Formation energy and band gap across crystals that contain fluorine

Listed are 15 crystals that contain fluorine with their formation energy and band gap, as calculated with SCAN in VASP.

```
crystal	formation energy (eV/atom)	band gap (eV)
LaScF6 (P2/m)	-4.2253	5.6
CsCaF3 (cubic perovskite)	-3.7677	8.0
KScF4 (I-4m2)	-3.7171	6.4
KAlF4 (I-4m2)	-3.5377	7.5
CsMgF3 (cubic perovskite)	-3.4938	8.0
KGaF4 (I-4m2)	-2.8716	6.1
Cs3RbF4 (Im-3m)	-2.8077	6.9
CsPbF3 (cubic perovskite)	-2.7247	3.0
La2HS2F (P-6m2)	-2.6658	2.4
La2HSe2F (P-6m2)	-2.5482	2.3
K2PtF6 (P-3m1)	-2.4118	3.2
Na2PtF6 (P-3m1)	-2.2617	3.0
ScH2F (P4/mmm)	-1.6044	2.7
Ag2PtF6 (P-3m1)	-1.4332	2.3
GaH2F (P4/mmm)	-0.7483	0.0
```

Where the band gap is larger, the formation energy is mostly lower. An exception: the band gap of CsMgF3 is larger than that of LaScF6 (8.0 eV against 5.6 eV), whereas its formation energy is higher (−3.4938 eV/atom against −4.2253 eV/atom). The mean formation energy is −1.8917 eV/atom for the 4 crystals that contain hydrogen and −3.0229 eV/atom for the remainder. The formation energy is highest for GaH2F, at −0.7483 eV/atom, and lowest for LaScF6, at −4.2253 eV/atom.